We computed the lattice parameter c, density, lattice parameter b and mean nearest-neighbour distance of 8 crystals of space group Amm2 that contain selenium with MACE-MPA-0+D3(BJ) in MACE. The values are listed below.

```
crystal         c (Å)  density (g/cm³)   b (Å)  mean nearest-neighbour distance (Å)
Zn3HgSe2S2    11.4420             5.66  7.9496                                 2.40
Zn2Cd2Te2SeS  12.2922             5.43  8.5576                                 2.52
MgCd3Se4      12.1618             4.99  8.6062                                 2.61
Zn4SeS3       10.9267             4.46  7.7163                                 2.35
MgZn3SeS3     11.0352             3.91  7.8134                                 2.35
Li4TeSeO8      8.7692             3.77  5.8020                                 1.82
Mg2Zn2SeS3    11.1970             3.38  7.8939                                 2.39
Mg3ZnSeS3     11.3166             2.88  7.9826                                 2.40
```

Looking down the table, one sees that the mean nearest-neighbour distance mostly follows the lattice parameter c: crystals with a larger lattice parameter c usually have a larger mean nearest-neighbour distance. Zn2Cd2Te2SeS is an exception to this trend: its lattice parameter c is larger than that of MgCd3Se4 (12.2922 Å against 12.1618 Å), yet its mean nearest-neighbour distance is smaller (2.52 Å against 2.61 Å). The largest lattice parameter c in the table belongs to Zn2Cd2Te2SeS, with 12.2922 Å, and the smallest lattice parameter c to Li4TeSeO8, with 8.7692 Å.